The table lists the longitudinal speed of sound, shear modulus and transverse speed of sound of 9 crystals of space group Imm2, as calculated with SevenNet-l3i5 in SevenNet 0.13.0. The column of mean atomic masses is taken from the formulas and does not stem from the calculations.

| crystal | longitudinal speed of sound (km/s) | mean atomic mass (u) | shear modulus (GPa) | transverse speed of sound (km/s) |
|---|---|---|---|---|
| Mg2Hg3S5 | 3.55 | 81.1 | 15 | 1.7 |
| Mg2Hg3Se5 | 3.19 | 104.5 | 14 | 1.5 |
| TaNbAsP | 5.79 | 94.9 | 91 | 3.1 |
| ZrSi2Ge2C | 4.42 | 50.8 | 9 | 1.4 |
| SiGe9 | 4.65 | 68.2 | 30 | 2.5 |
| NiRu5Si3Ge3 | 5.48 | 72.2 | 23 | 1.6 |
| Mg2Hg3O5 | 3.93 | 73.0 | 20 | 1.6 |
| In3As2P | 4.05 | 87.5 | 25 | 2.2 |
| Zn4HgTeSe4 | 3.62 | 90.6 | 19 | 1.8 |

The longitudinal speed of sound ranges from 3.19 km/s for Mg2Hg3Se5 to 5.79 km/s for TaNbAsP. The longitudinal speed of sound is mostly higher where the shear modulus is higher.

An exception is formed by Zn4HgTeSe4 and ZrSi2Ge2C: the shear modulus of Zn4HgTeSe4 (19 GPa) is higher than that of ZrSi2Ge2C (9 GPa), yet its longitudinal speed of sound (3.62 km/s) is lower than that of ZrSi2Ge2C (4.42 km/s). When the 4 crystals that contain mercury are taken separately, their mean longitudinal speed of sound is 3.57 km/s, against 4.88 km/s for all others.